Results for crystals that contain strontium: densities of states near the Fermi level

This table collects calculated densities of states near the Fermi level for 9 crystals that contain strontium. The calculations used PBE and were carried out in VASP 6.6.1. The crystal structures were relaxed with PBEsol before these calculations. No calculation is needed for the mean atomic mass, which is fixed by the formula. Some of these crystals exist only on paper. Calculations of this kind do not tell whether all of them can be made.

```
crystal             DOS within 0.2 eV of the Fermi level (states/eV per atom)  mean atomic mass (u)
SrAl2Si2 (P-3m1)                                                        0.136                 39.55
Sr2ZrNbO6 (P4/mmm)                                                      0.202                 45.54
Sr2VFeO6 (P4/mmm)                                                       0.271                 37.80
SrZrNi4P4 (C2/m)                                                        0.327                 53.75
Sr2MoO4 (I4/mmm)                                                        0.353                 47.88
Sr2CeWS6 (P4/mmm)                                                       0.502                 69.16
SrRuO3 (Cmcm)                                                           0.559                 47.34
Sr2Cu2SiGe (Pmm2)                                                       0.577                 67.17
Sr2PtS2O2 (I4/mmm)                                                      0.589                 66.63
```

Sr2PtS2O2 shows the highest density of states near the Fermi level in the table (0.589 states/eV per atom). The lowest density of states near the Fermi level belongs to SrAl2Si2 (0.136 states/eV per atom). Crystals with a higher density of states near the Fermi level tend to have a higher mean atomic mass as well, though not without exception. SrRuO3 is an exception to this: its density of states near the Fermi level is higher than that of SrZrNi4P4 (0.559 states/eV per atom against 0.327 states/eV per atom), yet its mean atomic mass is lower (47.34 u against 53.75 u). The comparison of Sr2PtS2O2 with Sr2CeWS6 gives another exception. Although Sr2PtS2O2 has a higher density of states near the Fermi level (0.589 states/eV per atom versus 0.502 states/eV per atom), its mean atomic mass is lower: 66.63 u against 69.16 u for Sr2CeWS6.